# The distance to the site's neighbours and maximum gap near the Fermi level of point defects in crystals that contain oxygen

What follows is a set of 8 point defects in crystals that contain oxygen, with the distance to the site's neighbours and maximum gap near the Fermi level of each worked out by calculation with PBEsol in Quantum ESPRESSO.

| crystal | crystal structure | defect | mean distance to neighbours (Å) | max. gap near the Fermi level (eV) |
|---|---|---|---|---|
| SiO2 | Ima2 | 12.5% N | 1.700 | 4.19 |
| ZnAl2O4 | spinel | 12.5% Ga | 1.928 | 3.69 |
| WMoO6 | Cmcm | Ta-doped, cell of 32 atoms | 1.936 | 0.55 |
| Ta2O5 | Cmmm | 10% F | 1.951 | 1.68 |
| ZrHfO4 | Cmmm | Cu-doped, cell of 24 atoms | 1.989 | 3.15 |
| ZrO2 | P4_2/mnm | 25% F | 2.285 | 3.03 |
| ZnO | zinc blende | 6.25% Cl | 2.397 | 0.63 |
| Bi2SeO2 | I4/mmm | F-doped, cell of 25 atoms | 2.468 | 0.45 |

Of all the crystals here, F-doped Bi2SeO2 has the largest distance to the site's neighbours, at 2.468 Å, and SiO2 with 12.5% N the smallest distance to the site's neighbours, at 1.700 Å. As a loose trend, the distance to the site's neighbours is smaller in those crystals whose maximum gap near the Fermi level is larger. The comparison of ZrO2 with 25% F with Ta-doped WMoO6 goes against the trend. With 3.03 eV to 0.55 eV, ZrO2 with 25% F has the larger maximum gap near the Fermi level, but with 2.285 Å to 1.936 Å, its distance to the site's neighbours is the larger of the two.